Below are 10 crystals that contain hydrogen with their effective electron mass and minimum direct gap, all computed with GLLB-SC using GPAW. All crystal structures had been relaxed with PBEsol before these calculations.

| crystal | electron mass (mₑ) | minimum direct gap (eV) |
|---|---|---|
| SrH2 (Pnma) | 0.65 | 6.9 |
| Ba2HF3 (R3m) | 1.42 | 8.4 |
| Cs2LiGaH4F2 (C2/m) | 0.68 | 5.3 |
| Mg3H3N (Pm-3m) | 0.49 | 6.7 |
| CsCaH3 (cubic perovskite) | 0.48 | 6.5 |
| BaH2 (Pnma) | 0.62 | 6.1 |
| Mg3AsH3 (Pm-3m) | 0.32 | 4.8 |
| LiHS (Pmc2_1) | 0.54 | 5.9 |
| LiH2N (I-4) | 0.59 | 6.5 |
| Sr3ReH7 (P6_3/mmc) | 0.95 | 2.6 |

No pattern connecting effective electron mass and minimum direct gap emerges from this table.